All entries are calculated values: the outward shift of the neighbours and maximum shift of a host atom of 12 point defects in crystals that contain sulfur, computed with PBEsol using Quantum ESPRESSO.

| crystal | crystal structure | defect | mean outward shift of neighbours (Å) | max. shift of a host atom (Å) |
|---|---|---|---|---|
| Al2S3 | R-3c | S vacancy, cell of 29 atoms | -0.191 | 0.541 |
| La2SO2 | P-3m1 | La vacancy, cell of 29 atoms | 0.347 | 0.361 |
| Al2CS | Cm | Al vacancy (4-fold site), −1.6% biaxial strain in the (11-20) plane, cell of 31 atoms | 0.250 | 0.250 |
| Hg6Te5S | P3m1 | Te-on-Hg antisite (site 3 of 6), cell of 36 atoms | 0.044 | 0.246 |
| Cd2HgS3 | I-4m2 | Hg vacancy, +1% biaxial strain in the (001) plane, cell of 29 atoms | -0.147 | 0.162 |
| TaS2 | – | Ta vacancy, sheet, cell of 35 atoms | 0.138 | 0.138 |
| Cu2ZnSnS4 | I-42m | Zn vacancy, cell of 31 atoms | -0.114 | 0.116 |
| Pb3SeS2 | P-3m1 | Se vacancy, cell of 35 atoms | -0.098 | 0.115 |
| TaSnS2 | P6_3/mmc | S vacancy, cell of 31 atoms | -0.083 | 0.089 |
| ZrSiS | Cmme | Si vacancy, +1.6% biaxial strain in the (110) plane, cell of 23 atoms | -0.006 | 0.073 |
| PbS | rock salt | S vacancy, cell of 31 atoms | -0.067 | 0.067 |
| TiSeS | – | Se-on-S antisite, sheet, cell of 36 atoms | 0.022 | 0.026 |

No crystal in the table exceeds the outward shift of the neighbours of the La vacancy in La2SO2 (0.347 Å), and none falls below that of the S vacancy in Al2S3 (-0.191 Å). Within this set, the outward shift of the neighbours gives no useful indication of the maximum shift of a host atom.